Table of work function and density of states near the Fermi level: sheets that contain tellurium

For 6 sheets that contain tellurium, the table shows work function and density of states near the Fermi level. These are results of PBEsol calculations run in GPAW 26.7.0. Geometries come from an earlier relaxation with PBE+D3(BJ).

```
crystal                         form  work function (eV)  DOS within 0.2 eV of the Fermi level (states/eV per atom)
ZrTeSe          parallel, Se over Te               4.989                                                       0.26
ZrHf2Te3Se3                 2 layers               4.979                                                       0.20
HfTeSe                      5 layers               4.949                                                       0.22
SiTe2        turned 180°, Te over Te               4.827                                                       0.45
HfTe2           parallel, Te over Hf               4.751                                                       0.27
HfTe3                       3 layers               4.721                                                       0.33
```

The lowest density of states near the Fermi level is that of ZrHf2Te3Se3, 0.20 states/eV per atom. The highest is that of SiTe2, 0.45 states/eV per atom. A higher density of states near the Fermi level tends to go with a smaller work function, though not in every case. One exception: ZrTeSe has a higher density of states near the Fermi level than ZrHf2Te3Se3, 0.26 states/eV per atom against 0.20 states/eV per atom, but a larger work function, 4.989 eV against 4.979 eV. Mean density of states near the Fermi level: 0.23 states/eV per atom for the 3 crystals that contain selenium, 0.35 states/eV per atom for the rest.